Listed below are effective hole mass and mean nearest-neighbour distance for 9 sheets that contain tellurium. None of the values is measured, since all come from PBEsol calculations in VASP 6.6.1.

\begin{tabular}{lrr}
\hline
crystal & hole mass (mₑ) & mean nearest-neighbour distance (Å) \\
\hline
Mo3Te3Se2S & 1.6 & 2.5285 \\
W2MoTe4Se2 & 0.5 & 2.6250 \\
W2TeS3 & 0.5 & 2.4473 \\
Ga4TeSe2S & 0.2 & 2.4371 \\
MnBiSbTe4 & 0.3 & 2.9340 \\
Bi4Sb2Te9 & 0.5 & 3.0374 \\
Ga3Sb3TeSe6S2 & 0.3 & 2.6349 \\
YTe2I2 & 2.6 & 2.8625 \\
InSiTeS2 & 0.6 & 2.3192 \\
\hline
\end{tabular}

Of the crystals listed, Bi4Sb2Te9 has the largest mean nearest-neighbour distance, at 3.0374 Å. The smallest mean nearest-neighbour distance belongs to InSiTeS2, at 2.3192 Å. The effective hole mass and the mean nearest-neighbour distance do not appear to be related in any clear way in these data.